### Table of minimum direct gap, mean nearest-neighbour distance and effective hole mass for crystals of space group P3m1 that contain selenium

SIESTA 5.4.2 was used with PBE+D3(BJ) to calculate the minimum direct gap, mean nearest-neighbour distance and effective hole mass of 10 crystals of space group P3m1 that contain selenium. The table gives the results. The mean atomic mass comes from the formula alone. No calculation is needed for it.

| crystal | minimum direct gap (eV) | mean nearest-neighbour distance (Å) | mean atomic mass (u) | hole mass (mₑ) |
|---|---|---|---|---|
| Al4Se3S | 2.238 | 2.431 | 47.11 | 0.46 |
| MgZn3Se2S2 | 1.901 | 2.390 | 55.31 | 0.36 |
| Zn4SeS3 | 1.854 | 2.336 | 54.58 | 0.41 |
| Zn2SeS | 1.675 | 2.378 | 60.45 | 0.34 |
| Al4Te2SeS | 1.314 | 2.527 | 59.27 | 0.36 |
| Zn2Cd2SeS3 | 0.889 | 2.409 | 66.34 | 0.40 |
| HgPbTeSe | 0.706 | 2.811 | 153.59 | 0.56 |
| Ga3InSe4 | 0.475 | 2.528 | 79.98 | 0.15 |
| In4Se3S | 0.427 | 2.650 | 91.03 | 0.15 |
| Ga4Te2SeS | 0.397 | 2.509 | 80.64 | 0.23 |

In mean nearest-neighbour distance, HgPbTeSe leads the table with 2.811 Å. Zn4SeS3 comes last with 2.336 Å. The mean atomic mass tends to follow the mean nearest-neighbour distance. It is mostly higher where the mean nearest-neighbour distance is larger. Check Al4Se3S and Zn2SeS for yourself. Al4Se3S has the larger mean nearest-neighbour distance (2.431 Å, against 2.378 Å for Zn2SeS), yet its mean atomic mass (47.11 u) is lower than that of Zn2SeS (60.45 u).